# Calculated effective hole masses of crystals that contain sulfur

This table collects calculated effective hole masses for 13 crystals that contain sulfur, obtained with LDA as implemented in VASP. Geometries come from an earlier relaxation with r2SCAN+D3(BJ). Unlike the other columns, the mean atomic mass follows from the formula alone and was not calculated.

```
crystal           mean atomic mass (u)  hole mass (mₑ)
BiSCl (Pnma)                     92.16            0.78
Al8Se5S3 (Cm)                    44.18            0.53
Bi4Te2Se3S (Pm)                 136.01            0.59
Al8Te3Se3S2 (Pm)                 56.23            0.33
ZrHf3Se3S5 (Pm)                  85.33            0.27
W2Mo2Se7S (Pm)                   95.37            0.91
NbReMoS6 (Cm)                    63.05            0.86
Zr2Se3S (Cm)                     75.24            0.33
BiSI (Pnma)                     122.65            1.33
ZrSn2S6 (C2/m)                   57.89            1.08
CS2 (Pnma)                       25.38            1.56
Sn2SeS3 (C2/m)                   68.76            0.43
Zr2SeS3 (Cm)                     59.60            0.66
```

In this set of crystals, the effective hole mass does not follow the mean atomic mass in any clear way. For effective hole mass, the extremes are CS2 with 1.56 mₑ and ZrHf3Se3S5 with 0.27 mₑ. Taking only the 8 crystals that contain selenium, the mean effective hole mass comes to 0.51 mₑ. The remaining crystals give 1.12 mₑ.